## Progress table: lattice parameter a and effective electron mass of crystals of space group P31m that contain oxygen

In this round I calculated lattice parameter a and effective electron mass for 7 crystals of space group P31m that contain oxygen using VASP 6.6.1 with PBEsol, and I list the values here.

```
crystal       a (Å)  electron mass (mₑ)
Cs3As5O9     8.4637               0.592
MgZn5O6      5.6161               0.188
Mg2Zn3CdO6   5.7419               0.204
LuY3Al2O9    5.8622               0.406
MgZn3Cd2O6   5.8122               0.133
Mg2Zn9SnO12  5.6765               0.268
Rb3As5O9     8.3388               0.623
```

Broadly, a crystal with a larger lattice parameter a also has a larger effective electron mass in these results. I note an exception in MgZn3Cd2O6 compared with Mg2Zn9SnO12: its lattice parameter a is larger (5.8122 Å versus 5.6765 Å), while its effective electron mass is smaller (0.133 mₑ versus 0.268 mₑ).